Calculated mean nearest-neighbour distance and surface energy for films with (001) faces that contain oxygen

Below are the mean nearest-neighbour distance and surface energy of 8 films with (001) faces that contain oxygen. Each value comes from a PET-MAD-S 1.6 calculation carried out in UPET.

```
crystal      crystal structure    film  mean nearest-neighbour distance (Å)  surface energy (J/m²)
Al2O3(001)                C2/m  10.9 Å                                1.761                   1.71
HfO2(001)               P2_1/c   5.3 Å                                1.986                   1.48
MgWO4(001)                P2/c   7.4 Å                                1.836                   1.31
ZrTiO4(001)               P2/c  10.3 Å                                1.931                   1.22
Bi2O3(001)                Pccn  11.2 Å                                2.113                   1.01
TiO2(001)               P2_1/c   5.0 Å                                1.813                   0.83
ZnWO4(001)                P2/c   4.9 Å                                1.796                   0.71
HfTiO4(001)               C2/m  13.1 Å                                1.896                   0.65
```

The highest surface energy belongs to Al2O3(001) (1.71 J/m²) and the lowest to HfTiO4(001) (0.65 J/m²). Sorting the crystals by surface energy leaves their mean nearest-neighbour distance without any recognisable pattern. Averaged over the 3 crystals that contain titanium, the surface energy comes to 0.90 J/m². For the remaining crystals the mean is 1.24 J/m².